# Crystals of space group P-1 that contain oxygen: lattice parameter a, lattice parameter b and minimum optical phonon frequency

This table collects calculated lattice parameter a, lattice parameter b and minimum optical phonon frequency for 10 crystals of space group P-1 that contain oxygen, obtained with PET-MAD-S 1.6 as implemented in UPET.

| crystal | a (Å) | b (Å) | min. optical phonon at Γ (cm⁻¹) |
|---|---|---|---|
| LuAgAs4O12 | 5.5539 | 6.51 | -141 |
| LuNb4AgO12 | 6.0214 | 7.27 | 39 |
| LuAgSb4O12 | 5.3705 | 6.81 | 53 |
| LuTa4AgO12 | 5.3146 | 6.98 | 56 |
| TaVO5 | 4.7873 | 5.43 | 57 |
| VCdBiO6 | 5.2895 | 6.94 | 67 |
| HfSiGePbO8 | 4.6493 | 5.52 | 77 |
| VCdAsO6 | 4.9322 | 7.09 | 78 |
| ZrHfSiGeO8 | 4.6005 | 5.48 | 81 |
| HfWSiGeO8 | 4.6165 | 5.41 | 120 |

Where the lattice parameter a is larger, the minimum optical phonon frequency is in most cases lower. For LuNb4AgO12 and LuAgAs4O12, the tendency is reversed. Although LuNb4AgO12 has the larger lattice parameter a (6.0214 Å against 5.5539 Å), its minimum optical phonon frequency of 39 cm⁻¹ is higher than that of LuAgAs4O12, -141 cm⁻¹.

The 4 crystals that contain lutetium have a mean lattice parameter a of 5.5651 Å, while the others average 4.8125 Å. Of all entries, LuNb4AgO12 has the largest lattice parameter a (6.0214 Å) and ZrHfSiGeO8 the smallest (4.6005 Å).

A negative value in the frequency columns marks an imaginary frequency. Such a value shows that the structure, in this form, is not stable.